The table lists 6 crystals that contain tantalum. For each, it gives the density of states at the Fermi level and Young's modulus. The values were calculated with PBE in the unnamed code.

| crystal | structure | DOS at the Fermi level (states/eV per atom) | Young's modulus (GPa) |
|---|---|---|---|
| ZrTa2 | Fmmm | 1.616 | 113.11 |
| TaGaB4 | Pmmm | 0.218 | 301.61 |
| TaInB4 | Pmmm | 0.254 | 220.23 |
| TaZn2 | cubic Laves | 0.389 | 235.36 |
| TaZnB4 | Pmmm | 0.182 | 317.69 |
| TaAlB4 | Pmmm | 0.210 | 347.15 |

Of all the crystals, TaAlB4 reached the highest Young's modulus: 347.15 GPa. ZrTa2 had the lowest Young's modulus: 113.11 GPa. A higher density of states at the Fermi level generally went with a lower Young's modulus. This was a tendency, not a strict rule. TaZn2 went against this. Its density of states at the Fermi level was higher than that of TaInB4 (0.389 states/eV per atom against 0.254 states/eV per atom). Yet its Young's modulus was higher: 235.36 GPa against 220.23 GPa. Down one group of the periodic table, the Young's modulus went down step by step: TaAlB4 347.15 GPa, TaGaB4 301.61 GPa, TaInB4 220.23 GPa.